The following table summarises the density of states near the Fermi level and change in volume per atom of 11 point defects in crystals that contain copper, each calculated with r2SCAN as implemented in GPAW 26.7.0.

```
crystal    crystal structure                      defect  DOS within 0.4 eV of the Fermi level (states/eV per atom)  change in volume (%)
MgAl2Cu                 Cmcm                      25% Li                                                        0.3                  1.94
Al3Cu4Ru3                 Pm                      25% Pd                                                        0.6                  3.06
Be2Cu            cubic Laves                      25% Pd                                                        0.2                  3.12
Al2Cu              CdI2 type                      25% Zn                                                        0.3                 -2.06
Ga2Cu                 P4/mmm                    12.5% Si                                                        0.3                 -0.60
CuS                 P6_3/mmc                    16.7% As                                                        0.3                  1.54
Al3Cu2                 P-3m1  Au-doped, cell of 30 atoms                                                        0.2                  1.80
Ti2CuAu                 P4mm                      25% Zr                                                        0.5                  5.13
Cu5W                  P6_322                      25% Nb                                                        0.6                  0.73
CuSe2                   Pnnm                       25% S                                                        0.5                 -3.99
Al5Cu                  P-3m1  Au-doped, cell of 24 atoms                                                        0.4                  1.69
```

At the two ends of the range in change in volume per atom are Ti2CuAu with 25% Zr, with 5.13 %, and CuSe2 with 25% S, with -3.99 %. We find no clear connection between the change in volume per atom and the density of states near the Fermi level for these crystals.